Crystals that contain aluminium: mean nearest-neighbour distance and Debye temperature

The table below gives the mean nearest-neighbour distance and Debye temperature of 7 crystals that contain aluminium. All values were obtained from PET-OMat-S calculations carried out in UPET.

```
crystal               mean nearest-neighbour distance (Å)  elastic Debye temperature (K)
YAl2SiGe (P3m1)                                      2.61                          387.5
Al5Co2Pt3 (C2/m)                                     2.53                          333.5
Sc2AlGa4InAs8 (Pm)                                   2.52                          241.9
TaAlGa2 (I-4m2)                                      2.71                          389.2
AlIn7Sb2As6 (Pm)                                     2.65                          228.5
AlNi2Cu2IrMo2 (Pmmm)                                 2.63                          362.6
AlNiCu2 (R-3m)                                       2.52                          391.3
```

We find no evident correlation between the mean nearest-neighbour distance and the Debye temperature across these crystals.

Not all of the crystals listed need be obtainable in practice. Calculations such as these do not address that question, and some of the structures exist only on paper.